## Table of energy above the bulk and band gap for single layers

The table below gives the energy above the bulk and band gap of 16 single layers, calculated with rev-vdW-DF2 in Quantum ESPRESSO.

```
crystal,energy above the bulk (J/m²),band gap (eV)
SnPbSe3,0.38,0.0
GeSn2Se6,0.28,0.5
GaS,0.26,2.5
Tl4O3,0.32,1.1
TaSnSe4,0.32,0.0
ZrHf4Se10,0.31,0.5
Ge2BiSbS5,0.31,0.7
ZrHf4S10,0.33,1.2
PtSeS,0.38,1.4
CdSnSeS,0.31,1.0
SnBiSbS4,0.30,0.7
As5P,0.48,0.4
WMoS4,0.37,1.8
AlBCO,0.41,1.4
BaSn2PbF8,0.33,4.3
Ni2P2Te3S3,0.34,0.0
```

Knowing the energy above the bulk of a crystal here tells you little about its band gap. The highest energy above the bulk in the table belongs to As5P, at 0.48 J/m², and the lowest to GaS, at 0.26 J/m².